The density of states near the Fermi level and Fermi velocity of 13 crystals of the CdI2 type were calculated with r2SCAN+rVV10 by means of VASP. The values are reported in the table below. Prior to these calculations, the structures had been relaxed with PBEsol. Unlike the other quantities, the mean atomic mass follows from the formula and is not a calculated result.

| crystal | mean atomic mass (u) | DOS within 0.2 eV of the Fermi level (states/eV per atom) | mean Fermi velocity (×10⁵ m/s) |
|---|---|---|---|
| PdTe2 | 121 | 0.5 | 6.55 |
| In2Ni | 96 | 0.6 | 6.26 |
| Co2Rh | 74 | 1.0 | 3.66 |
| Cu2Rh | 77 | 0.8 | 4.09 |
| Nb2N | 67 | 0.4 | 6.54 |
| W2N | 127 | 0.6 | 5.01 |
| Ta2N | 125 | 0.4 | 6.80 |
| Ni2Rh | 73 | 1.0 | 3.77 |
| Pt2Rh | 164 | 1.7 | 3.86 |
| Mo2N | 69 | 0.7 | 4.59 |
| V2N | 39 | 0.5 | 4.15 |
| Sc2C | 34 | 0.8 | 2.28 |
| Ti2O | 37 | 0.3 | 4.24 |

In general, a higher density of states near the Fermi level is accompanied by a lower Fermi velocity, although the relation is not strict. The tendency does not hold for PdTe2 and Ti2O. Here PdTe2 has the higher density of states near the Fermi level (0.5 states/eV per atom, against 0.3 states/eV per atom for Ti2O), but its Fermi velocity, 6.55 ×10⁵ m/s, is higher than the 4.24 ×10⁵ m/s found for Ti2O.